### Table of density, band gap and mean nearest-neighbour distance for crystals that contain cadmium

None of the numbers below were measured. The density, band gap and mean nearest-neighbour distance of these 13 crystals that contain cadmium were calculated with PBEsol in the unnamed plane-wave code. The average atomic mass comes from the chemical formula rather than from the calculations.

\begin{tabular}{lrrrrr}
\hline
crystal & structure & density (g/cm³) & band gap (eV) & mean nearest-neighbour distance (Å) & mean atomic mass (u) \\
\hline
MgCd5SeS5 & P31m & 4.59 & 1.3 & 2.502 & 68.80 \\
Mg2Cd2TeS3 & Pm & 3.99 & 1.1 & 2.500 & 62.15 \\
SrCd2P2 & P-3m1 & 5.38 & 0.8 & 2.708 & 74.88 \\
Cd5SeS4 & R3m & 5.04 & 0.7 & 2.531 & 76.93 \\
Sr3CdO4 & Pm-3m & 5.76 & 0.6 & 2.510 & 54.91 \\
ZnCdHgTe3 & P1 & 6.59 & 0.3 & 2.689 & 126.86 \\
Zn3CdO4 & Amm2 & 5.80 & 0.3 & 1.977 & 46.57 \\
Zn2Cd4Te3Se3 & Cm & 5.74 & 0.2 & 2.563 & 100.01 \\
CdPbO2 & P4/mmm & 9.58 & 0.0 & 2.475 & 87.90 \\
RbCd4As3 & R-3m & 5.97 & 0.0 & 2.771 & 94.98 \\
Cr2CdTe4 & spinel & 6.38 & 0.0 & 2.721 & 103.83 \\
Cd3SnTe2S2 & P4/mmm & 6.55 & 0.0 & 2.829 & 96.91 \\
Mg2CdWTe6 & Pmmn & 5.84 & 0.0 & 2.760 & 111.05 \\
\hline
\end{tabular}

The density generally moves against the band gap. Crystals with a larger band gap mostly show a lower density, even if not all of them do. Not every crystal fits. ZnCdHgTe3 has a band gap of 0.3 eV and Mg2CdWTe6 one of 0.0 eV, so the band gap of ZnCdHgTe3 is larger. Yet the density of ZnCdHgTe3 is higher: 6.59 g/cm³ against 5.84 g/cm³.